Worked example: distance to the site's neighbours, substitution energy and change in volume per atom for germanium-doped crystals

Below are 12 germanium-doped crystals. Their distance to the site's neighbours, substitution energy and change in volume per atom were computed at the MACE-MPA-0+D3(BJ) level with MACE 0.3.16.

| crystal | crystal structure | defect | mean distance to neighbours (Å) | substitution energy (eV) | change in volume (%) |
|---|---|---|---|---|---|
| NaMgBO3 | C2/c | Ge-doped, cell of 36 atoms | 1.779 | 4.505 | 5.166 |
| MgSiO3 | Imm2 | Ge-doped, cell of 30 atoms | 1.891 | 3.025 | 2.111 |
| ScTaSi2O8 | I-4m2 | Ge-doped, cell of 36 atoms | 1.738 | 3.738 | 1.488 |
| MgZnAl4O8 | F-43m | Ge-doped, cell of 28 atoms | 1.948 | 4.738 | 0.781 |
| AlGaIn2As4 | R3m | Ge-doped, cell of 32 atoms | 2.530 | 1.135 | 0.363 |
| Ga3Te2Se | C2/m | Ge-doped, cell of 36 atoms | 2.554 | 0.782 | 0.147 |
| GaInAs2 | P3m1 | Ge-doped, cell of 36 atoms | 2.526 | 0.861 | 0.065 |
| GaInSe2 | P-3m1 | Ge-doped, −1.2% biaxial strain in the (0001) plane, cell of 32 atoms | 2.539 | 0.948 | -0.100 |
| BiPO5 | Cc | Ge-doped, cell of 42 atoms | 2.352 | 1.023 | -0.556 |
| BiSbTe3 | R3m | Ge-doped, cell of 35 atoms | 3.075 | 0.077 | -0.624 |
| HgSe | P3_221 | Ge-doped, cell of 24 atoms | 2.577 | 1.384 | -1.108 |
| AlGa3In2SbAs5 | Cm | Ge-doped, cell of 36 atoms | 2.540 | 0.308 | -1.273 |

The change in volume per atom ranges from -1.273 % for Ge-doped AlGa3In2SbAs5 to 5.166 % for Ge-doped NaMgBO3. So Ge-doped NaMgBO3 has the largest value, and Ge-doped AlGa3In2SbAs5 has the smallest. A tendency appears when we sort by the change in volume per atom. As the change in volume per atom becomes larger, the distance to the site's neighbours mostly becomes smaller.

An example against the trend is Ge-doped Ga3Te2Se compared with Ge-doped BiPO5. With 0.147 % against -0.556 %, Ge-doped Ga3Te2Se has the larger change in volume per atom. Its distance to the site's neighbours, however, is larger: 2.554 Å against 2.352 Å. The mean change in volume per atom depends on the group. It is 2.686 % for the 3 crystals that contain magnesium. It is -0.178 % for those that do not.

All defects here carry no charge. The energies refer to exchange of atoms with the pure elements.